### Results for crystals of space group P-6m2 that contain nitrogen: density, elastic constant C44, Young's modulus and lattice parameter a

Calculated density, elastic constant C44, Young's modulus and lattice parameter a for 12 crystals of space group P-6m2 that contain nitrogen are tabulated here. Method: PBEsol, program: VASP 6.6.1.

| crystal | density (g/cm³) | C44 (GPa) | Young's modulus (GPa) | a (Å) |
|---|---|---|---|---|
| YNbSN2 | 5.530 | 76.82 | 174.6 | 3.6413 |
| MgTiAl2N4 | 3.496 | 127.00 | 218.1 | 3.3304 |
| Ti2BrN | 5.977 | 78.72 | 241.8 | 3.0672 |
| Ti4AlSiN2 | 4.575 | 147.03 | 295.9 | 2.9584 |
| TiNb2N3 | 7.423 | 168.98 | 496.7 | 2.9165 |
| HfW5N6 | 15.940 | 101.98 | 370.5 | 2.9106 |
| Nb2VCN2 | 7.567 | 171.52 | 486.5 | 2.9020 |
| TaW2CN2 | 15.764 | 228.94 | 626.9 | 2.8985 |
| NbW2CN2 | 13.423 | 229.79 | 620.6 | 2.8982 |
| HfV5N6 | 8.105 | 172.52 | 497.7 | 2.8113 |
| CrMo3N4 | 8.794 | 225.44 | 567.3 | 2.7908 |
| VWN2 | 11.762 | 203.92 | 598.1 | 2.7891 |

The elastic constant C44 and the Young's modulus tend to rise together, with some exceptions. MgTiAl2N4 and Ti2BrN run against this: MgTiAl2N4 has the higher elastic constant C44 (127.00 GPa against 78.72 GPa), yet its Young's modulus is lower, 218.1 GPa against 241.8 GPa. Mean Young's modulus: 578.0 GPa for the 3 crystals that contain carbon, 384.5 GPa for the rest. The Young's modulus is highest for TaW2CN2 and lowest for YNbSN2, at 626.9 GPa and 174.6 GPa.